Results on volume per atom, density and effective electron mass for crystals of space group Cm that contain nitrogen

For 10 crystals of space group Cm that contain nitrogen, volume per atom, density and effective electron mass were calculated with VASP at the PBE level, and the results are collected below. Only the mean atomic mass does not come from the calculations, since it follows directly from the formula.

| crystal | volume per atom (Å³) | density (g/cm³) | mean atomic mass (u) | electron mass (mₑ) |
|---|---|---|---|---|
| Sc2AlIn2BN6 | 12.400 | 4.9 | 37 | 0.24 |
| Sc2Ga3BN6 | 11.426 | 4.8 | 33 | 0.31 |
| Al6Ga2P7N | 19.314 | 2.9 | 33 | 0.19 |
| AlGaInN3 | 12.700 | 5.5 | 42 | 0.15 |
| Y2In3BN6 | 14.946 | 5.7 | 51 | 0.16 |
| SiGeSnN4 | 10.747 | 6.1 | 39 | 0.18 |
| Al6GaBN8 | 10.158 | 3.6 | 22 | 0.31 |
| YSc3Al2N6 | 11.541 | 4.3 | 30 | 0.32 |
| YGa4InN6 | 13.314 | 5.9 | 47 | 0.16 |
| Sc2AlGa3N6 | 10.742 | 5.3 | 34 | 0.22 |

Where the effective electron mass is larger, the mean atomic mass is usually lower. For Sc2AlIn2BN6 and Al6Ga2P7N, things go the other way: Sc2AlIn2BN6 leads in effective electron mass with 0.24 mₑ against 0.19 mₑ, but its mean atomic mass is higher, at 37 u compared with 33 u. For effective electron mass, the range runs from 0.15 mₑ for AlGaInN3 up to 0.32 mₑ for YSc3Al2N6. The 4 crystals that contain scandium have a mean effective electron mass of 0.27 mₑ, and the others one of 0.19 mₑ.

Densities from PBE are usually slightly too low, since the volumes it gives are slightly larger than measured.